Calculated data: minimum direct gaps of 12 crystals of three elements. Method: TPSS. Program: VASP 6.6.1. Structures were relaxed with PBE+D3(BJ) before these calculations. The mean atomic mass is not a calculated result. It follows from the formula.

| crystal | mean atomic mass (u) | minimum direct gap (eV) |
|---|---|---|
| CdPTe3 (C2/m) | 105.24 | 0.620 |
| In2SeS (P3m1) | 85.17 | 0.635 |
| Mo2TeSe3 (Pmn2_1) | 92.74 | 0.840 |
| HgICl (P-4m2) | 120.98 | 0.929 |
| ZrHf2S6 (C2/m) | 71.17 | 0.992 |
| WMoSe4 (P-6m2) | 99.28 | 1.332 |
| WSeS (Cm) | 98.29 | 1.361 |
| W2SeS3 (P2_1/m) | 90.47 | 1.363 |
| W3MoS8 (P-6m2) | 75.33 | 1.496 |
| WMoS4 (P-6m2) | 68.01 | 1.558 |
| CrMoO6 (Pm) | 30.49 | 2.369 |
| NaHS (Pbcm) | 18.69 | 3.471 |

A larger minimum direct gap mostly goes with a lower mean atomic mass in this table. An example that breaks the trend is WMoSe4, whose minimum direct gap of 1.332 eV is larger than the 0.635 eV of In2SeS, but whose mean atomic mass of 99.28 u is higher than the 85.17 u of In2SeS. For minimum direct gap, the top value is 3.471 eV, for NaHS. The bottom value is 0.620 eV, for CdPTe3.